## Density, maximum zone-centre phonon frequency without LO shift and lattice parameter a in a set of crystals of the CsCl type that contain zinc

For 8 crystals of the CsCl type that contain zinc we calculated the density, maximum zone-centre phonon frequency without LO shift and lattice parameter a with MACE-MPA-0, using MACE, and the results are collected in the following table. Note for the mean atomic mass: it comes from the formula alone, not from the calculations.

| crystal | density (g/cm³) | max. phonon at Γ, no LO shift (cm⁻¹) | a (Å) | mean atomic mass (u) |
|---|---|---|---|---|
| GdZn | 7.85 | 117 | 3.6110 | 111.3 |
| TiZn | 6.08 | 221 | 3.1389 | 56.6 |
| LaZn | 6.36 | 108 | 3.7634 | 102.1 |
| ZnCu | 8.23 | 188 | 2.9635 | 64.5 |
| YZn | 5.60 | 131 | 3.5759 | 77.1 |
| ZnAu | 13.48 | 125 | 3.1852 | 131.2 |
| ZnNi | 8.53 | 214 | 2.8902 | 62.0 |
| ZnAg | 8.94 | 141 | 3.1806 | 86.6 |

As a rule of thumb for this table, the maximum zone-centre phonon frequency without LO shift is lower in crystals whose lattice parameter a is larger. TiZn and ZnCu go against this. Although TiZn has the larger lattice parameter a of the two, 3.1389 Å against 2.9635 Å, its maximum zone-centre phonon frequency without LO shift is higher, 221 cm⁻¹ against 188 cm⁻¹. LaZn has the largest lattice parameter a here, 3.7634 Å, while ZnNi has the smallest lattice parameter a, 2.8902 Å.